# Table of mean nearest-neighbour distance and density for crystals of space group Pm that contain indium

We ran PBEsol calculations in the unnamed plane-wave code for 15 crystals of space group Pm that contain indium. The table shows the resulting mean nearest-neighbour distance and density. The mean atomic mass is not a calculated result. It follows from the formula.

| crystal | mean nearest-neighbour distance (Å) | mean atomic mass (u) | density (g/cm³) |
|---|---|---|---|
| Lu4AlGaIn4N10 | 2.27 | 70 | 9.61 |
| Sc4AlGaIn4N10 | 2.21 | 44 | 6.46 |
| ScIn3N4 | 2.12 | 56 | 6.11 |
| Ga2In2BiSbAs2 | 2.56 | 106 | 6.06 |
| In4As2PN | 2.38 | 82 | 5.68 |
| AlIn | 2.89 | 71 | 5.54 |
| InCuSeS | 2.36 | 72 | 5.37 |
| AlGa2InSbAs3 | 2.49 | 78 | 5.13 |
| Sc4AlInN6 | 2.18 | 34 | 5.13 |
| Al3Ga2InN6 | 1.92 | 35 | 5.03 |
| Al3Ga2InSb6 | 2.66 | 89 | 4.95 |
| Al3Ga2InAs6 | 2.46 | 65 | 4.60 |
| Al3InSb3As | 2.59 | 79 | 4.59 |
| Al9In3S14 | 2.41 | 40 | 3.43 |
| Al3Ga2InP6 | 2.37 | 43 | 3.42 |

A higher mean atomic mass mostly goes with a larger mean nearest-neighbour distance here. An example against the trend: Lu4AlGaIn4N10 has a mean atomic mass of 70 u, Al9In3S14 one of 40 u. The mean nearest-neighbour distance of Lu4AlGaIn4N10 is 2.27 Å, which is smaller than 2.41 Å for Al9In3S14. Compare Lu4AlGaIn4N10 and AlIn. The mean atomic mass is almost equal (70 u and 71 u). The mean nearest-neighbour distance is clearly different (2.27 Å and 2.89 Å).